**Crystals that contain thallium: density, maximum zone-centre phonon frequency without LO shift and minimum optical phonon frequency**

For 8 crystals that contain thallium, we calculated density, maximum zone-centre phonon frequency without LO shift and minimum optical phonon frequency with r2SCAN, using VASP. The results are given in the following table.

<table>
<tr><th>crystal</th><th>structure</th><th>density (g/cm³)</th><th>max. phonon at Γ, no LO shift (cm⁻¹)</th><th>min. optical phonon at Γ (cm⁻¹)</th></tr>
<tr><td>YTlAu2</td><td>Heusler</td><td>13.1</td><td>123.07</td><td>67</td></tr>
<tr><td>TlAgTe</td><td>Pnma</td><td>8.5</td><td>127.33</td><td>22</td></tr>
<tr><td>TlBiS2</td><td>R-3m</td><td>7.3</td><td>243.58</td><td>39</td></tr>
<tr><td>CaTlBi</td><td>half-Heusler</td><td>7.2</td><td>118.09</td><td>74</td></tr>
<tr><td>TlAgSe2</td><td>I-42d</td><td>6.7</td><td>174.67</td><td>24</td></tr>
<tr><td>GaTlSb2</td><td>P-4m2</td><td>6.5</td><td>207.60</td><td>11</td></tr>
<tr><td>YTlS2</td><td>R-3m</td><td>5.7</td><td>271.48</td><td>47</td></tr>
<tr><td>Ba2TlPCl2</td><td>P-6m2</td><td>4.6</td><td>249.53</td><td>26</td></tr>
</table>

When the crystals are compared pairwise, the one with the higher density mostly has the lower maximum zone-centre phonon frequency without LO shift. Against this trend, TlAgTe has a higher density than CaTlBi (8.5 g/cm³ versus 7.2 g/cm³), and still the maximum zone-centre phonon frequency without LO shift of TlAgTe is higher: 127.33 cm⁻¹ against 118.09 cm⁻¹.

The comparison of TlBiS2 with TlAgSe2 also runs against the tendency. Although the density of TlBiS2 is higher (7.3 g/cm³ against 6.7 g/cm³), its maximum zone-centre phonon frequency without LO shift of 243.58 cm⁻¹ is higher than the 174.67 cm⁻¹ found for TlAgSe2. At the upper end of the density column stands YTlAu2 with 13.1 g/cm³. At the lower end stands Ba2TlPCl2 with 4.6 g/cm³.